## Table of work function and net spin moment per atom for films with (001) faces that contain nickel

This step of the workflow collects the work function and net spin moment per atom of 8 films with (001) faces that contain nickel, each calculated with PBE using VASP 6.6.1. The crystal structures used here were relaxed beforehand with PBEsol.

```
crystal,crystal structure,film,work function (eV),net moment per atom (μB)
Ni2Pt(001),Immm,15.5 Å,4.553,0.578
Ni(001),fcc,12.1 Å,4.939,0.647
CoNi2CuPt(001),–,"12 Å, Pt at the surface",5.385,0.576
CoNiRh2(001),–,"8 Å, Ni at the surface",4.821,0.958
CoNi2CuRu(001),–,"12 Å, Ru at the surface",4.954,0.554
Co2Ni2Cu(001),–,"12 Å, Co at the surface",4.478,0.915
Y4CrNi3(001),–,"11 Å, Cr at the surface",3.218,0.521
Co3Ni(001),–,"14 Å, Ni at the surface",4.787,1.378
```

The largest net spin moment per atom in the table belongs to Co3Ni(001) (1.378 μB), and the smallest to Y4CrNi3(001) (0.521 μB). There is no clear connection here between the work function and the net spin moment per atom. Taken together, the 5 crystals in the table that contain cobalt have a mean net spin moment per atom of 0.876 μB. For the other crystals, the mean is 0.582 μB. Compare CoNiRh2(001) and Co3Ni(001): the work function is nearly equal (4.821 eV and 4.787 eV), yet the net spin moment per atom differs clearly (0.958 μB and 1.378 μB).